Films with (10-10) faces and their mean nearest-neighbour distance and net spin moment per atom

The table lists 13 films with (10-10) faces together with their mean nearest-neighbour distance and net spin moment per atom, as calculated with PBEsol in VASP.

\begin{tabular}{lrrrr}
\hline
crystal & crystal structure & film & mean nearest-neighbour distance (Å) & net moment per atom (μB) \\
\hline
CrSb(10-10) & NiAs type & 13.7 Å & 2.679 & 1.375 \\
Cs2ScCoBr6(10-10) & P-3m1 & 19.7 Å & 2.813 & 0.200 \\
MnCoS2(10-10) & P-3m1 & 11.3 Å & 2.239 & 0.507 \\
Zr3Ti(10-10) & – & 11 Å, Ti at the surface & 3.002 & 0.304 \\
TiCoSi(10-10) & P-62m & 10.3 Å & 2.386 & 0.118 \\
NiCu(10-10) & R-3m & 4.3 Å & 2.367 & 0.217 \\
FePd(10-10) & NiAs type & 6.9 Å & 2.544 & 1.650 \\
NiPt(10-10) & R-3m & 5.4 Å & 2.498 & 0.597 \\
CoPt(10-10) & R-3m & 3.8 Å & 2.473 & 1.208 \\
Fe5Ge3Pb2(10-10) & – & 7 Å, Pb at the surface & 2.446 & 0.880 \\
CoPd(10-10) & R-3m & 4.6 Å & 2.415 & 1.146 \\
CoSn(10-10) & P6/mmm & 10.5 Å & 2.537 & 0.065 \\
CoRh(10-10) & NiAs type & 9.1 Å & 2.484 & 1.170 \\
\hline
\end{tabular}

Put side by side, the net spin moment per atom and mean nearest-neighbour distance values show no clear pattern. At the top end of the net spin moment per atom column is FePd(10-10) (1.650 μB), and at the bottom end is CoSn(10-10) (0.065 μB).